Using VASP with LAK, the band gap and electron affinity were calculated for 9 films that contain indium, and the table below presents them side by side. The structures used here were not relaxed with the same method but had been relaxed beforehand with r2SCAN.

| crystal | crystal structure | film | band gap (eV) | electron affinity (eV) |
|---|---|---|---|---|
| NaInSe2(11-20) | R-3m | 7.9 Å | 2.5 | 3.227 |
| InHO2(100) | Pmn2_1 | 10.0 Å | 2.2 | 4.519 |
| In2O3(0001) | R-3c | 9.7 Å | 2.1 | 4.524 |
| Al2GaIn2P5(11-20) | R3m | 8.0 Å | 2.0 | 3.887 |
| GaInP2(11-20) | P3m1 | 10.0 Å | 2.0 | 3.684 |
| In3SbAsP(100) | Imm2 | 4.4 Å | 1.3 | 3.568 |
| InAs(110) | zinc blende | 12.9 Å | 1.1 | 4.071 |
| Al2Ga3InSb6(010) | Cm | 13.1 Å | 0.9 | 3.842 |
| InSb(110) | zinc blende | 6.9 Å | 0.5 | 4.274 |

Knowing the band gap of a crystal in this table tells us little about its electron affinity, since the two are not related in any evident way.